**Volume per atom and density for crystals of three elements: calculated values**

The table below gives the volume per atom and density of 17 crystals of three elements, as calculated with PET-OMat-S in UPET 0.3.1. The mean atomic mass in the table was not calculated but follows from the formula of each crystal.

```
crystal,structure,mean atomic mass (u),volume per atom (Å³),density (g/cm³)
K4ZnSb2,C222_1,66.47,40.38,2.7
Al2GaSb3,Imm2,81.49,30.17,4.5
AlGa3Sb4,Cc,90.40,30.10,5.0
ZrPbS3,Pnma,78.92,25.08,5.2
YPt2Pb2,I4/mmm,178.69,25.07,11.8
GaIn3P4,R3m,67.26,25.05,4.5
Si2GeSn,R3m,61.88,24.73,4.2
CdZnS2,P3m1,60.48,23.11,4.3
TiAlW,Fmm2,86.23,16.08,8.9
InAuO2,P6_3/mmc,85.95,15.40,9.3
Ta2Al3Ru3,Pmmm,93.26,15.17,10.2
Mn2AlAs,P2_1,52.95,13.43,6.5
MgZn3O4,Pm,35.56,12.36,4.8
AlGa2N3,P3m1,34.74,11.38,5.1
B5As3N2,Imm2,30.68,10.40,4.9
Si2GeN4,I-42d,26.40,10.36,4.2
AlMoN2,P6_3/mmc,37.74,9.46,6.6
```

Where the mean atomic mass is higher, the volume per atom is mostly larger too. Against this tendency, Ta2Al3Ru3 has a higher mean atomic mass than K4ZnSb2 (93.26 u against 66.47 u) and still a smaller volume per atom (15.17 Å³ against 40.38 Å³).